Results for crystals of space group C2/c: maximum atomic spin moment, volume per atom and formation energy

The values in this table come from PBE+U calculations in VASP and cover the maximum atomic spin moment, volume per atom and formation energy of 16 crystals of space group C2/c. The mean atomic mass in the table follows from the formula and is not a calculated result.

```
crystal     max. spin moment of an atom (μB)  mean atomic mass (u)  volume per atom (Å³)  formation energy (eV/atom)
Cs2Mn2ZnO4                              4.52                 56.12                  18.4                       -1.73
GdPt4P6                                 6.93                102.13                  17.4                       -0.83
V3RuO9                                  0.78                 30.61                  16.3                       -2.13
BaMnInF7                                4.66                 44.01                  15.3                       -3.27
NaTaMnO5                                3.02                 42.36                  13.7                       -2.46
ScCoSb2O6                               3.06                 44.34                  13.4                       -2.09
Na2Mn3WO8                               4.59                 37.33                  13.1                       -2.09
Nb2NiHg2O8                              1.80                 59.51                  13.0                       -1.95
NaVGeO5                                 0.00                 28.32                  12.1                       -2.21
Ca3MgCrO6                               2.03                 26.59                  12.0                       -2.95
Ta2VZn2O8                               2.66                 51.66                  11.9                       -2.70
CoNiBi2O6                               1.75                 63.16                  11.8                       -1.39
CaFeSi2O6                               3.76                 24.81                  11.7                       -3.02
Li3Mn2F7                                4.67                 21.97                  11.7                       -3.04
VAgSi2O6                                1.90                 31.10                  11.6                       -2.60
ZnNiSi2O6                               1.81                 27.62                  11.2                       -2.55
```

The highest formation energy belongs to GdPt4P6 (-0.83 eV/atom), the lowest to BaMnInF7 (-3.27 eV/atom). The table shows a tendency for the mean atomic mass to increase along with the formation energy. The tendency does not hold between ZnNiSi2O6 and BaMnInF7: the formation energy is -2.55 eV/atom for ZnNiSi2O6 and -3.27 eV/atom for BaMnInF7, but the mean atomic mass is 27.62 u for ZnNiSi2O6 and 44.01 u for BaMnInF7, so ZnNiSi2O6 has the lower mean atomic mass.

Calculations of this kind do not show whether all of these crystals can be made, and some of them exist only on paper.